The following table contains calculated mean nearest-neighbour distance, formation energy and density for 9 crystals that contain nickel. The calculations used PBE as implemented in VASP 6.6.1.

```
crystal              mean nearest-neighbour distance (Å)  formation energy (eV/atom)  density (g/cm³)
K2ZrNiO4 (F-43m)                                    2.35                       −1.73              2.8
AlNi (P2_13)                                        2.42                       −0.64              5.7
Co3Ni2Si10 (I4/mmm)                                 2.32                       −0.45              4.9
NiPd2Si6 (P-3m1)                                    2.42                       −0.23              5.3
NiAgP (Pnma)                                        2.43                       −0.14              7.7
Ni2CuSn (P4/mmm)                                    2.60                       −0.07              9.2
Al6NiAg (P-6m2)                                     2.54                       −0.01              4.1
MnNi (R-3m)                                         2.47                        0.09              8.7
NiAg3 (Cmmm)                                        2.82                        0.18              9.9
```

Crystals with a higher formation energy generally have a larger mean nearest-neighbour distance as well. MnNi departs from this tendency: its formation energy is higher than that of Ni2CuSn (0.09 eV/atom against −0.07 eV/atom), yet its mean nearest-neighbour distance is smaller (2.47 Å against 2.60 Å).